Here the elastic constant C44 and Debye temperature of 15 crystals that contain oxygen are shown. Each value was calculated in LAMMPS 22 Jul 2025, with rigid-ion Morse as the method.

```
crystal,C44 (GPa),elastic Debye temperature (K)
Sr3ZrTiO7 (I4mm),53.0,519
CaMgFe4O8 (R3m),47.6,550
MnZnO2 (P3m1),30.1,334
Ca3ZnO4 (Pm-3m),52.6,591
MgZn4O5 (R3m),31.4,392
SrCaSn2O6 (P4/mmm),83.1,559
CaZn5O6 (R3),41.4,370
TiSiO4 (I-4),52.8,520
SrCaO2 (R-3m),70.9,462
CaGeO3 (cubic perovskite),155.6,748
SiO2 (P3_121),49.4,551
CaZn3O4 (P-43m),28.2,292
MgZnAl4O8 (F-43m),124.4,713
Ca2TiSiO6 (P4/mmm),151.5,800
TiO2 (rutile),134.8,844
```

As a rule, crystals with a higher Debye temperature are seen to have a higher elastic constant C44 as well, although there are exceptions. Not all crystals follow the trend, as SiO2 and SrCaO2 show. The Debye temperature is higher for SiO2 (551 K versus 462 K), but the elastic constant C44 of SiO2, 49.4 GPa, is lower than that of SrCaO2, 70.9 GPa. The table can be split into the 6 crystals that contain zinc and the rest. The mean Debye temperature is 449 K for the first group and 617 K for the second.